Calculated c-axis Drude plasma energy, elastic constant C44, transverse speed of sound and elastic constant C33 for crystals that contain silver

The numbers below are calculated, not measured: c-axis Drude plasma energy, elastic constant C44, transverse speed of sound and elastic constant C33 for 9 crystals that contain silver, obtained with PBE in VASP 6.6.1.

```json
[
  {"crystal": "CdAg (WC type)", "c-axis Drude plasma energy (eV)": 8.6, "C44 (GPa)": 27.91, "transverse speed of sound (km/s)": 1.52, "C33 (GPa)": 128},
  {"crystal": "AlCoAgPt (P4mm)", "c-axis Drude plasma energy (eV)": 4.5, "C44 (GPa)": 75.74, "transverse speed of sound (km/s)": 1.68, "C33 (GPa)": 133},
  {"crystal": "AgAu (P4/mmm)", "c-axis Drude plasma energy (eV)": 8.1, "C44 (GPa)": 36.78, "transverse speed of sound (km/s)": 1.38, "C33 (GPa)": 137},
  {"crystal": "TiAl2Ag (P4/mmm)", "c-axis Drude plasma energy (eV)": 5.0, "C44 (GPa)": 73.94, "transverse speed of sound (km/s)": 3.32, "C33 (GPa)": 150},
  {"crystal": "AlAgPtIr (P4mm)", "c-axis Drude plasma energy (eV)": 4.4, "C44 (GPa)": 65.39, "transverse speed of sound (km/s)": 1.98, "C33 (GPa)": 171},
  {"crystal": "Al2CuAg (R3m)", "c-axis Drude plasma energy (eV)": 7.2, "C44 (GPa)": 42.72, "transverse speed of sound (km/s)": 2.54, "C33 (GPa)": 182},
  {"crystal": "AgPt (P4/mmm)", "c-axis Drude plasma energy (eV)": 4.7, "C44 (GPa)": 49.94, "transverse speed of sound (km/s)": 1.64, "C33 (GPa)": 190},
  {"crystal": "AlCoAg (P3m1)", "c-axis Drude plasma energy (eV)": 5.5, "C44 (GPa)": 33.98, "transverse speed of sound (km/s)": 2.27, "C33 (GPa)": 200},
  {"crystal": "Ta2Ag (CdI2 type)", "c-axis Drude plasma energy (eV)": 8.5, "C44 (GPa)": 28.14, "transverse speed of sound (km/s)": 1.78, "C33 (GPa)": 392}
]
```

The c-axis Drude plasma energy ranges from 4.4 eV for AlAgPtIr up to 8.6 eV for CdAg. Looking down the columns, crystals with a higher c-axis Drude plasma energy usually show a lower elastic constant C44. For AlCoAgPt and AlAgPtIr, the c-axis Drude plasma energy is 4.5 eV and 4.4 eV, and the elastic constant C44 is 75.74 GPa and 65.39 GPa. Here the crystal with the higher c-axis Drude plasma energy has the higher elastic constant C44, against the tendency.